## Band gap, volume per atom and density of crystals of space group Cm from calculation

For 12 crystals of space group Cm, we calculated the band gap, volume per atom and density with PBEsol, using Quantum ESPRESSO. The results are given below. The mean atomic mass is not a calculated result but follows directly from the chemical formula.

| crystal | mean atomic mass (u) | band gap (eV) | volume per atom (Å³) | density (g/cm³) |
|---|---|---|---|---|
| NbMoN2 | 54.22 | 0.000 | 10.17 | 8.85 |
| Zr2Hf2SeS7 | 70.23 | 0.255 | 22.84 | 5.11 |
| AlGaIn4Sb6 | 107.21 | 0.000 | 32.54 | 5.47 |
| Y2AlGa3N6 | 41.50 | 1.653 | 13.01 | 5.30 |
| AlIn3Sb4 | 107.31 | 0.000 | 33.03 | 5.39 |
| Nb3SbO10 | 40.03 | 2.432 | 14.10 | 4.71 |
| AlIn4As3P2 | 77.30 | 0.291 | 25.84 | 4.97 |
| Sc2SiGeO7 | 27.51 | 4.488 | 11.90 | 3.84 |
| Ga2SbAs2P | 73.67 | 0.000 | 23.72 | 5.16 |
| Al2InBN4 | 29.45 | 1.790 | 10.32 | 4.74 |
| InBAs2 | 68.87 | 0.000 | 20.37 | 5.61 |
| Hf7TiC5 | 104.41 | 0.000 | 14.58 | 11.89 |

The volume per atom is largest for AlIn3Sb4 (33.03 Å³) and smallest for NbMoN2 (10.17 Å³). Where the volume per atom is larger, the mean atomic mass is usually higher too. The trend does not hold for Zr2Hf2SeS7 and Hf7TiC5. Although the volume per atom of Zr2Hf2SeS7 is larger (22.84 Å³ compared with 14.58 Å³), its mean atomic mass is lower, at 70.23 u against 104.41 u. The comparison of Nb3SbO10 with NbMoN2 gives another counterexample. Of the two, Nb3SbO10 has the larger volume per atom, 14.10 Å³ against 10.17 Å³. Its mean atomic mass, however, is lower than that of NbMoN2, 40.03 u against 54.22 u. Crystals that contain nitrogen, 3 in number, have a mean volume per atom of 11.17 Å³, whereas the others have one of 22.10 Å³. Calculations of this kind do not show whether all of these crystals can be made, and some exist only on paper.